## Films with (001) faces: calculated mean nearest-neighbour distance, density of states near the Fermi level and work function

The table below lists the mean nearest-neighbour distance, density of states near the Fermi level and work function of 8 films with (001) faces, calculated with PBEsol in VASP 6.6.1.

```
crystal	crystal structure	film	mean nearest-neighbour distance (Å)	DOS within 0.2 eV of the Fermi level (states/eV per atom)	work function (eV)
MgFe2O3(001)	–	13 Å, Fe at the surface	2.083	0.535	3.390
Nb(001)	bcc	14.7 Å	2.779	1.157	3.698
GaIn2(001)	I4/mmm	6.3 Å	3.057	0.578	4.154
PdSn(001)	Pnma	12.6 Å	2.657	0.466	4.241
Al4Ni3(001)	C2/m	13.6 Å	2.379	0.530	4.458
Cd2Au3(001)	C2/m	14.2 Å	2.800	0.258	4.469
Hf3Ta2Si10(001)	–	9 Å, Ta at the surface	2.512	0.350	4.494
CoIr2(001)	C2/c	6.5 Å	2.569	1.286	5.398
```

There is no obvious connection between the density of states near the Fermi level and the work function of these crystals. Of the crystals listed, CoIr2(001) has the largest work function (5.398 eV) and MgFe2O3(001) the smallest (3.390 eV). MgFe2O3(001) and Al4Ni3(001) have almost the same density of states near the Fermi level (0.535 states/eV per atom and 0.530 states/eV per atom) but clearly different values of work function (3.390 eV and 4.458 eV).